We calculated the density and lattice parameter a of 8 crystals of space group Pm-3n with PET-OMat-S, using UPET, and list them in the following table.

| crystal | density (g/cm³) | a (Å) |
|---|---|---|
| MgNi3O4 | 5.616 | 5.387 |
| ZnNi3O4 | 6.403 | 5.411 |
| AlMo3 | 8.568 | 4.960 |
| Nb3In | 8.604 | 5.336 |
| V3Ir | 10.464 | 4.784 |
| Cr3Pb | 10.696 | 4.831 |
| Tl3Au | 11.902 | 6.092 |
| OsMo3 | 12.805 | 4.987 |

The values of density scatter without a clear dependence on lattice parameter a. For AlMo3 and OsMo3, the lattice parameter a is almost the same, 4.960 Å and 4.987 Å, whereas the density is clearly different, 8.568 g/cm³ and 12.805 g/cm³.